### The lattice parameter b, lattice parameter c and volume per atom of some crystals of space group P2

Below are 16 crystals of space group P2. Their lattice parameter b, lattice parameter c and volume per atom come from calculations with rev-vdW-DF2 in CP2K. The mean atomic mass is not a calculated result. It follows from the formula.

| crystal | b (Å) | mean atomic mass (u) | c (Å) | volume per atom (Å³) |
|---|---|---|---|---|
| HfTa2Si2Ge4 | 6.8343 | 99 | 4.99 | 16.375 |
| ZrTa2SnS8 | 7.3922 | 69 | 6.28 | 22.047 |
| TaNbVSi6 | 6.5267 | 55 | 4.76 | 14.137 |
| ZrHfCl8 | 7.3619 | 55 | 6.29 | 27.108 |
| NbVMoSi6 | 6.4894 | 45 | 4.69 | 13.774 |
| ZrPt2SnS8 | 7.1537 | 71 | 6.19 | 21.283 |
| NbVWSi6 | 6.4879 | 55 | 4.69 | 13.763 |
| ZrMo2SnS8 | 7.2297 | 55 | 5.92 | 20.452 |
| GeSn3O8 | 5.7430 | 46 | 5.21 | 11.729 |
| HfTiMo2Si8 | 8.4353 | 54 | 4.92 | 14.437 |
| HfNbVSi6 | 6.6011 | 55 | 4.81 | 14.637 |
| TiNbVSi6 | 6.5190 | 40 | 4.72 | 13.948 |
| HfTiTa2Si8 | 8.4257 | 68 | 4.98 | 14.886 |
| HfTiNb2Si8 | 8.4613 | 53 | 4.99 | 15.026 |
| ZrTi2SnS8 | 7.1669 | 47 | 6.15 | 21.014 |
| Ge3SnO8 | 5.5303 | 39 | 4.98 | 10.291 |

Of all the crystals, HfTiNb2Si8 has the largest lattice parameter b (8.4613 Å). Ge3SnO8 has the smallest lattice parameter b (5.5303 Å). Crystals with a larger lattice parameter b mostly have a larger volume per atom as well. This is a trend, not a strict rule. HfTiMo2Si8 and ZrPt2SnS8 go against this trend. The lattice parameter b of HfTiMo2Si8 is larger (8.4353 Å against 7.1537 Å). But its volume per atom is smaller (14.437 Å³ against 21.283 Å³).